The unnamed code was used to calculate the density of states near the Fermi level, change in volume per atom and substitution energy of 8 fluorine-doped crystals that contain oxygen with PBEsol, and the results were entered in the table.

| crystal | crystal structure | defect | DOS within 0.4 eV of the Fermi level (states/eV per atom) | change in volume (%) | substitution energy (eV) |
|---|---|---|---|---|---|
| Ti2O | CdI2 type | F-doped, cell of 27 atoms | 0.46 | 0.819 | 2.26 |
| BaSrTa2O6 | P4/mmm | F-doped, cell of 40 atoms | 0.26 | 0.611 | 1.69 |
| Ga2CO | R3m | F-doped, cell of 28 atoms | 0.11 | 2.221 | 0.81 |
| RuWO4 | P-42_1m | F-doped, cell of 24 atoms | 0.33 | 1.645 | 0.68 |
| IrO2 | P4_2/mnm | F-doped, cell of 24 atoms | 0.45 | 1.102 | 0.59 |
| La5Sn3O | I4/mcm | F-doped, cell of 36 atoms | 0.87 | -0.323 | 0.51 |
| Y2BiO2 | I4/mmm | F-doped, −0.75% biaxial strain in the (001) plane, cell of 25 atoms | 0.12 | -1.602 | 0.07 |
| LiInO | P4/mmm | F-doped, cell of 24 atoms | 0.14 | 1.325 | -1.91 |

F-doped Ti2O showed the highest substitution energy in the table (2.26 eV), while the lowest substitution energy, -1.91 eV, was found for F-doped LiInO. The substitution energy of a crystal here gave no useful indication of its change in volume per atom.

Only neutral defects were considered, and the energies assumed exchange of atoms with the pure elements.